Work function, surface energy and density of states near the Fermi level across films that contain gold

Below are the work function, surface energy and density of states near the Fermi level of 6 films that contain gold. None of these numbers are measured. They come from PBEsol calculations done in CP2K.

| crystal | crystal structure | film | work function (eV) | surface energy (J/m²) | DOS within 0.2 eV of the Fermi level (states/eV per atom) |
|---|---|---|---|---|---|
| AuSn(11-20) | NiAs type | 4.3 Å | 4.0 | 0.70 | 0.4 |
| LiInCuAu(110) | F-43m | 6.6 Å | 4.0 | 0.90 | 0.3 |
| K2Au3(100) | Immm | 7.3 Å | 3.3 | 0.53 | 0.3 |
| Au5Sn(10-10) | R32 | 7.4 Å | 5.0 | 1.02 | 0.4 |
| Ca3Au(100) | Pnma | 7.8 Å | 2.4 | 0.60 | 0.7 |
| CuAuSn2(11-20) | P-3m1 | 6.3 Å | 4.4 | 0.89 | 0.5 |

At the top end of the surface energy column sits Au5Sn(10-10) with 1.02 J/m². At the bottom end sits K2Au3(100) with 0.53 J/m². On the whole, the work function rises along with the surface energy: where the surface energy is higher, the work function is usually larger too.

An example that does not fit is LiInCuAu(110) against CuAuSn2(11-20): 0.90 J/m² against 0.89 J/m² in surface energy, but 4.0 eV against 4.4 eV in work function, so the work function of LiInCuAu(110) is smaller. Averaged over the 3 entries that contain tin, the surface energy is 0.87 J/m², compared with 0.68 J/m² for the remaining ones.